Calculated formation energy, density and volume per atom of crystals that contain phosphorus

For this numerical experiment the formation energy, density and volume per atom of 12 crystals that contain phosphorus were calculated with PBEsol, using VASP, and the results are collected in the following table. The mean atomic mass listed for each crystal follows from its formula alone and does not come from the calculations.

| crystal | mean atomic mass (u) | formation energy (eV/atom) | density (g/cm³) | volume per atom (Å³) |
|---|---|---|---|---|
| Ba2Ag2SbP (P-6m2) | 107.19 | -0.730 | 6.34 | 28.073 |
| In3CuP2Te2 (P-4m2) | 90.64 | -0.202 | 5.48 | 27.459 |
| In3AsP2 (Cm) | 80.22 | -0.194 | 5.06 | 26.311 |
| In7As2P5 (Imm2) | 79.18 | -0.197 | 5.02 | 26.175 |
| Zn2Sn2SbAsP2 (P1) | 78.35 | -0.113 | 5.22 | 24.941 |
| AlInAsP (Cc) | 61.92 | -0.350 | 4.29 | 23.977 |
| Al2AsP (F-43m) | 39.96 | -0.496 | 3.06 | 21.657 |
| AlGa2AsP4 (P-4m2) | 45.66 | -0.149 | 3.57 | 21.252 |
| Al5GaP6 (P31m) | 32.54 | -0.541 | 2.65 | 20.415 |
| KFe2P2 (I4/mmm) | 42.55 | -0.573 | 4.06 | 17.403 |
| NbCrP8 (C2) | 39.27 | -0.374 | 4.14 | 15.748 |
| CrMoP2 (P-3m1) | 52.47 | -0.644 | 6.67 | 13.054 |

Of all the crystals listed, CrMoP2 shows the highest density (6.67 g/cm³) and Al5GaP6 the lowest (2.65 g/cm³). Crystals with a higher density tend to have a higher mean atomic mass as well, although the trend is not strict. One pair that departs from this trend is CrMoP2 and In3AsP2. Although the density of CrMoP2 is higher (6.67 g/cm³ compared with 5.06 g/cm³), its mean atomic mass of 52.47 u is lower than the 80.22 u found for In3AsP2. That In3AsP2 is less dense than CrMoP2 even though its atoms are heavier is explained by the room they occupy, with a volume per atom of 26.311 Å³ against 13.054 Å³. Density being mean atomic mass divided by volume per atom, the larger volume outweighs the greater mass. For the 4 crystals that contain aluminium, the mean density is 3.39 g/cm³, and for all other crystals in the table it is 5.25 g/cm³.